## Calculated surface energy relative to the bulk and H2 and band gap of films with (10-10) faces

In this table you will find 8 films with (10-10) faces. I computed their surface energy relative to the bulk and H2 and band gap with PBEsol, running GPAW.

```
crystal,crystal structure,film,surface energy against bulk and H2 (J/m²),band gap (eV)
C(10-10),P6_3/mmc,"10.8 Å, H-capped",-0.645,2.06
SiGe3(10-10),P6_3mc,"13.7 Å, H-capped",0.294,0.57
GeSn(10-10),P-3m1,"7.4 Å, H-capped",0.269,0.00
Ge3Sn(10-10),P-3m1,"10.8 Å, H-capped",0.327,0.26
SiC(10-10),P6_3mc,"8.0 Å, H-capped",-0.018,2.63
Sn(10-10),P6_3/mmc,"11.9 Å, H-capped",0.411,0.26
SnC(10-10),P6_3mc,"9.2 Å, H-capped",-0.169,1.74
SiGe(10-10),wurtzite,"13.5 Å, H-capped",0.246,0.62
```

Of the crystals in the table, Sn(10-10) has the highest surface energy relative to the bulk and H2 (0.411 J/m²) and C(10-10) the lowest (-0.645 J/m²). As a rough rule, the higher the surface energy relative to the bulk and H2, the smaller the band gap, with some exceptions. Not every pair fits. For Ge3Sn(10-10) and GeSn(10-10) the surface energy relative to the bulk and H2 is 0.327 J/m² and 0.269 J/m², the band gap 0.26 eV and 0.00 eV, so Ge3Sn(10-10) has the larger band gap in spite of its higher surface energy relative to the bulk and H2. The mean surface energy relative to the bulk and H2 is -0.277 J/m² for the 3 crystals that contain carbon and 0.309 J/m² for all others.